For 7 sheets that contain selenium, I calculated the ionisation energy and electron affinity with RPBE in GPAW. The results are in the table below. All structures had first been relaxed with PBE+D3(BJ), and the calculations were made on those.

| crystal | form | ionisation energy (eV) | electron affinity (eV) |
|---|---|---|---|
| SnSe2 | 2 layers | 5.9 | 5.134 |
| ZrHfTiSe6 | single layer | 5.2 | 5.118 |
| Bi2Se3 | 3 layers | 5.4 | 4.957 |
| HfSeS | single layer | 5.7 | 4.871 |
| MoTeSe | 4 layers | 4.7 | 4.333 |
| WSeS | 4 layers | 5.1 | 4.230 |
| WSe2 | 4 layers | 4.7 | 3.675 |

The largest electron affinity belongs to SnSe2 (5.134 eV), and the smallest electron affinity to WSe2 (3.675 eV). There is a general tendency for the ionisation energy to be higher where the electron affinity is larger. This does not hold for ZrHfTiSe6 and HfSeS. The electron affinity of ZrHfTiSe6 is larger, at 5.118 eV against 4.871 eV, but its ionisation energy is lower, at 5.2 eV against 5.7 eV.